For 13 films that contain molybdenum, we calculated the surface energy and mean nearest-neighbour distance with SevenNet-l3i5, using SevenNet. The results are collected in the following table.

\begin{tabular}{lrrrr}
\hline
crystal & crystal structure & film & surface energy (J/m²) & mean nearest-neighbour distance (Å) \\
\hline
MoSi2C3(010) & Imm2 & 19.2 Å & 1.715 & 1.89 \\
SrMoO4(001) & I4\_1/a & 12.2 Å & 0.384 & 1.93 \\
ZrTiMo2C4(010) & C2/m & 4.6 Å & 2.714 & 2.06 \\
WMoN2(100) & Imm2 & 7.1 Å & 1.677 & 2.11 \\
TaMoC2(11-20) & P-6m2 & 7.3 Å & 2.933 & 2.13 \\
Ta3Co2Mo(110) & Fmm2 & 4.2 Å & 2.117 & 2.44 \\
W2Mo5(110) & C2/m & 4.3 Å & 2.985 & 2.49 \\
CoNiMo2(110) & Pmmm & 4.3 Å & 1.720 & 2.51 \\
CrAlMo(110) & I4mm & 8.7 Å & 1.945 & 2.53 \\
NbWMo(11-20) & P3m1 & 4.5 Å & 2.527 & 2.54 \\
MoSi2(001) & I4/mmm & 3.9 Å & 1.247 & 2.55 \\
TaMoSi2Ge2(100) & C2/m & 16.3 Å & 0.887 & 2.67 \\
HfMo(010) & Cmmm & 7.4 Å & 1.199 & 2.76 \\
\hline
\end{tabular}

The largest mean nearest-neighbour distance in the table belongs to HfMo(010), with 2.76 Å, and the smallest to MoSi2C3(010), with 1.89 Å. There is no clear connection between the surface energy and the mean nearest-neighbour distance of these crystals. MoSi2C3(010) has a surface energy of 1.715 J/m² and CoNiMo2(110) one of 1.720 J/m², nearly the same. The mean nearest-neighbour distance, however, comes out as 1.89 Å for MoSi2C3(010) and 2.51 Å for CoNiMo2(110).